Calculations with LDA, performed in GPAW, provide the minimum optical phonon frequency, mean nearest-neighbour distance and maximum zone-centre phonon frequency without LO shift of the 8 crystals of three elements shown below.

| crystal | structure | min. optical phonon at Γ (cm⁻¹) | mean nearest-neighbour distance (Å) | max. phonon at Γ, no LO shift (cm⁻¹) |
|---|---|---|---|---|
| LaPtBi | half-Heusler | 91.24 | 2.95 | 138 |
| LiGa2Pd | Heusler | 150.76 | 2.61 | 364 |
| LiTlGe | half-Heusler | 153.33 | 2.74 | 229 |
| Ge3SeS2 | P-3m1 | -79.27 | 2.67 | 259 |
| HfTaC2 | P4/mmm | 165.46 | 2.24 | 658 |
| LiPtSi | half-Heusler | 267.47 | 2.44 | 437 |
| MgAuSb | half-Heusler | 128.90 | 2.77 | 203 |
| AlGaRu2 | Heusler | 174.93 | 2.57 | 328 |

Of the crystals listed, LaPtBi has the largest mean nearest-neighbour distance, at 2.95 Å, and HfTaC2 has the smallest, at 2.24 Å. In most cases, a crystal with a higher maximum zone-centre phonon frequency without LO shift than another has the smaller mean nearest-neighbour distance of the two. Against this tendency, the mean nearest-neighbour distance of LiGa2Pd is larger than that of AlGaRu2, 2.61 Å as opposed to 2.57 Å, even though LiGa2Pd has the higher maximum zone-centre phonon frequency without LO shift of the two (364 cm⁻¹ as opposed to 328 cm⁻¹). Imaginary phonon frequencies appear in the table with a negative sign. Their presence means that the structure, as given, is not stable.